## Crystals that contain indium: calculated volume per atom and density

In the table below are the volume per atom and density of 10 crystals that contain indium. These values were not taken from elsewhere but calculated by us with PW91 in GPAW. The mean atomic mass in the table is not a result of the calculations but follows directly from the formula.

| crystal | volume per atom (Å³) | mean atomic mass (u) | density (g/cm³) |
|---|---|---|---|
| AlInBi2 (R3m) | 36.261 | 140 | 6.4 |
| In2SbAs (P-4m2) | 32.572 | 107 | 5.4 |
| AlIn2As3 (I-4m2) | 27.233 | 80 | 4.9 |
| GaInP2 (P-4m2) | 23.635 | 62 | 4.3 |
| AlInP2 (P-4m2) | 23.361 | 51 | 3.6 |
| AlGaInP3 (Imm2) | 22.658 | 51 | 3.7 |
| Li3In (I4/mmm) | 18.586 | 34 | 3.0 |
| InW (CsCl type) | 18.182 | 149 | 13.6 |
| InN (zinc blende) | 15.948 | 64 | 6.7 |
| InAlN2 (P-4m2) | 13.074 | 42 | 5.4 |

The table suggests that a higher density goes, more often than not, with a higher mean atomic mass. This tendency does not hold everywhere. InAlN2 has a higher density than GaInP2 (5.4 g/cm³ against 4.3 g/cm³), yet its mean atomic mass of 42 u is lower than the 62 u of GaInP2.

That GaInP2 is less dense than InAlN2 even though its atoms are heavier follows from the volume per atom, 23.635 Å³ for GaInP2 against 13.074 Å³ for InAlN2. With density given by mass over volume per atom, the larger volume of GaInP2 settles the comparison. The highest density in the table belongs to InW (13.6 g/cm³), and the lowest to Li3In (3.0 g/cm³). Taking the mean density separately, we obtain 3.9 g/cm³ for the 3 crystals that contain phosphorus and 6.5 g/cm³ for all others.